Below are 6 films that contain zirconium, each with its band gap, electron affinity and ionisation energy as calculated with PBEsol in CP2K. Before these calculations, the structures had been relaxed with PBE.

| crystal | crystal structure | film | band gap (eV) | electron affinity (eV) | ionisation energy (eV) |
|---|---|---|---|---|---|
| ZrTiN2O(010) | Cc | 8.1 Å | 1.7 | 4.2 | 5.88 |
| Ce2ZrO6(10-10) | P-3m1 | 13.2 Å | 1.9 | 3.6 | 5.50 |
| Zr3HfO8(010) | Immm | 10.4 Å | 2.6 | 4.5 | 7.07 |
| ZrO2(100) | P4_2/nmc | 5.4 Å | 2.7 | 2.3 | 4.97 |
| ZrHfO4(100) | P2_1 | 15.3 Å | 3.5 | 3.9 | 7.33 |
| BaSrZrHfO6(100) | I-4 | 8.8 Å | 3.5 | 2.2 | 5.77 |

Crystals with a larger electron affinity mostly have a higher ionisation energy too. ZrTiN2O(010) and ZrHfO4(100) go against this. ZrTiN2O(010) has the larger electron affinity, 4.2 eV to 3.9 eV, while its ionisation energy of 5.88 eV is lower than the 7.33 eV of ZrHfO4(100). The electron affinity ranges from 2.2 eV for BaSrZrHfO6(100) up to 4.5 eV for Zr3HfO8(010).